We calculated the net spin moment per atom and density of states near the Fermi level of 17 films that contain cadmium with PBEsol in VASP 6.6.1, and the table summarizes the results.

| crystal | crystal structure | film | net moment per atom (μB) | DOS within 0.2 eV of the Fermi level (states/eV per atom) |
|---|---|---|---|---|
| Mn2CdO3(001) | – | 7 Å, Mn at the surface | 1.7 | 0.073 |
| CrCdSe2(11-20) | R3m | 8.3 Å | 1.0 | 0.240 |
| CrCdTe2(010) | R3m | 6.7 Å | 1.0 | 0.387 |
| Mn3Cd2S5(001) | – | 12 Å, Cd at the surface | 1.2 | 0.439 |
| Cd3Cu2O5(110) | – | 9 Å, Cu at the surface | 0.1 | 0.513 |
| Mn3Cd2Te5(110) | – | 10 Å, Cd at the surface | 1.3 | 0.554 |
| Zn2CdRu(100) | – | 7 Å, Cd at the surface | 0.1 | 0.614 |
| CdCoIrSi(110) | P4mm | 8.0 Å | 0.2 | 0.708 |
| Na2CdFeAs2(001) | P-4m2 | 21.6 Å | 0.6 | 0.730 |
| MnAlCdCu(110) | P4mm | 6.0 Å | 0.8 | 0.731 |
| MnCdCoSi(110) | P4mm | 5.8 Å | 0.9 | 0.774 |
| Cd3Fe2O5(001) | – | 12 Å, Fe at the surface | 0.8 | 0.822 |
| CdCu2O3(001) | – | 7 Å, Cu at the surface | 0.2 | 0.828 |
| Mn2CdSi(110) | P4/mmm | 3.9 Å | 1.6 | 0.830 |
| CdCoAs(100) | P4/nmm | 4.0 Å | 0.2 | 0.944 |
| La2MnGa3Cd3(111) | – | 10 Å, Cd at the surface | 0.3 | 0.983 |
| SmCd(110) | CsCl type | 5.4 Å | 3.1 | 5.294 |

CdCu2O3(001) and Mn2CdSi(110) have nearly the same density of states near the Fermi level (0.828 states/eV per atom and 0.830 states/eV per atom) but clearly different net spin moments per atom: 0.2 μB and 1.6 μB. We see no clear trend connecting the net spin moment per atom to the density of states near the Fermi level here.